Values of Poisson's ratio, product of resistivity and mean free path, density of states near the Fermi level and Drude plasma energy in crystals with the fcc structure

Below are calculated Poisson's ratio, product of resistivity and mean free path, density of states near the Fermi level and Drude plasma energy for 7 crystals with the fcc structure. The values come from PBE calculations run in SIESTA.

```
crystal  Poisson's ratio  resistivity × mean free path (×10⁻¹⁶ Ω m²)  DOS within 0.2 eV of the Fermi level (states/eV per atom)  Drude plasma energy (eV)
Y                 0.2528                                      10.712                                                      1.539                       4.2
Li                0.3208                                       9.290                                                      0.490                       6.7
Zr                0.3513                                       5.899                                                      1.510                       6.6
Ti                0.3677                                       5.545                                                      1.732                       5.7
Ag                0.3789                                       8.675                                                      0.270                       9.1
Pd                0.3855                                       4.411                                                      2.250                       7.0
Pt                0.3987                                       3.601                                                      1.903                       8.4
```

Crystals with a larger product of resistivity and mean free path tend to have a lower Poisson's ratio. Compare Ag and Zr: product of resistivity and mean free path 8.675 ×10⁻¹⁶ Ω m² and 5.899 ×10⁻¹⁶ Ω m², Poisson's ratio 0.3789 and 0.3513. Despite the larger product of resistivity and mean free path, Ag has the higher Poisson's ratio. The Poisson's ratio ranges from 0.2528 for Y to 0.3987 for Pt.